Below are band gaps of 7 crystals that contain iodine. None of the values is measured. They were computed in FLEUR with PBEsol. The mean atomic mass column needs no calculation. The formula alone fixes it.

```
crystal,band gap (eV),mean atomic mass (u)
Ca2AsI (P3m1),1.836,70.5
Ca2PI (R-3m),1.481,59.5
Sr2PI (R-3m),1.454,83.3
Mg2PI (R-3m),0.849,51.6
NaInICl (P4/mmm),0.777,75.0
FeBiI (Pmn2_1),0.000,130.6
Sb2PIO (P4/nmm),0.000,83.5
```

One element steps down its group in the series Mg2PI 0.849 eV, Ca2PI 1.481 eV, Sr2PI 1.454 eV. The band gap follows no single direction. Sorting by band gap roughly reverses the order by mean atomic mass. The crystals with a larger band gap mostly show a lower mean atomic mass. Compare Ca2AsI with Mg2PI. The band gap of Ca2AsI is larger, at 1.836 eV against 0.849 eV. The mean atomic mass of Ca2AsI is higher, at 70.5 u against 51.6 u. This breaks the trend.